Results for crystals of space group Fm-3m: formation energy, density and volume per atom

For 14 crystals of space group Fm-3m, the formation energy, density and volume per atom were calculated with MACE-MPA-0 in MACE. The results follow. Unlike the other columns, the mean atomic mass requires no calculation, only the formula.

```json
[
  {"crystal": "Mg2Sc6O", "formation energy (eV/atom)": -0.669, "mean atomic mass (u)": 37, "density (g/cm³)": 2.92, "volume per atom (Å³)": 21.11},
  {"crystal": "Mg2ZrSnO6", "formation energy (eV/atom)": -2.130, "mean atomic mass (u)": 35, "density (g/cm³)": 4.36, "volume per atom (Å³)": 13.50},
  {"crystal": "BaCaZr2O6", "formation energy (eV/atom)": -3.298, "mean atomic mass (u)": 46, "density (g/cm³)": 5.08, "volume per atom (Å³)": 14.91},
  {"crystal": "Ba2ScNbSe6", "formation energy (eV/atom)": -1.412, "mean atomic mass (u)": 89, "density (g/cm³)": 5.23, "volume per atom (Å³)": 28.13},
  {"crystal": "Ca2TiTaO6", "formation energy (eV/atom)": -3.118, "mean atomic mass (u)": 40, "density (g/cm³)": 5.41, "volume per atom (Å³)": 12.44},
  {"crystal": "Ti3Nb", "formation energy (eV/atom)": 0.055, "mean atomic mass (u)": 59, "density (g/cm³)": 5.69, "volume per atom (Å³)": 17.25},
  {"crystal": "HfTiGe2O6", "formation energy (eV/atom)": -2.196, "mean atomic mass (u)": 47, "density (g/cm³)": 6.08, "volume per atom (Å³)": 12.77},
  {"crystal": "TaInGe2O6", "formation energy (eV/atom)": -1.589, "mean atomic mass (u)": 54, "density (g/cm³)": 6.53, "volume per atom (Å³)": 13.65},
  {"crystal": "Mn6AlGaC2", "formation energy (eV/atom)": -0.224, "mean atomic mass (u)": 45, "density (g/cm³)": 6.54, "volume per atom (Å³)": 11.44},
  {"crystal": "LuTaGe2O6", "formation energy (eV/atom)": -2.107, "mean atomic mass (u)": 60, "density (g/cm³)": 7.07, "volume per atom (Å³)": 14.03},
  {"crystal": "Ba2GaOsO6", "formation energy (eV/atom)": -2.095, "mean atomic mass (u)": 63, "density (g/cm³)": 7.83, "volume per atom (Å³)": 13.37},
  {"crystal": "ZrTiPb2O6", "formation energy (eV/atom)": -2.490, "mean atomic mass (u)": 65, "density (g/cm³)": 7.90, "volume per atom (Å³)": 13.65},
  {"crystal": "Pb2SbPO6", "formation energy (eV/atom)": -1.417, "mean atomic mass (u)": 66, "density (g/cm³)": 8.40, "volume per atom (Å³)": 13.11},
  {"crystal": "Ni7Pt", "formation energy (eV/atom)": -0.024, "mean atomic mass (u)": 76, "density (g/cm³)": 10.82, "volume per atom (Å³)": 11.62}
]
```

The mean atomic mass and the density broadly increase together across the table. An exception is Ba2ScNbSe6. With a higher mean atomic mass than Mn6AlGaC2 (89 u and 45 u), it has the lower density (5.23 g/cm³ and 6.54 g/cm³). With a volume per atom of 28.13 Å³ against 11.44 Å³ for Mn6AlGaC2, Ba2ScNbSe6 is the less dense of the two. Its heavier atoms do not offset this. Density is the ratio of mean atomic mass to volume per atom. The highest density in the table belongs to Ni7Pt (10.82 g/cm³), the lowest to Mg2Sc6O (2.92 g/cm³).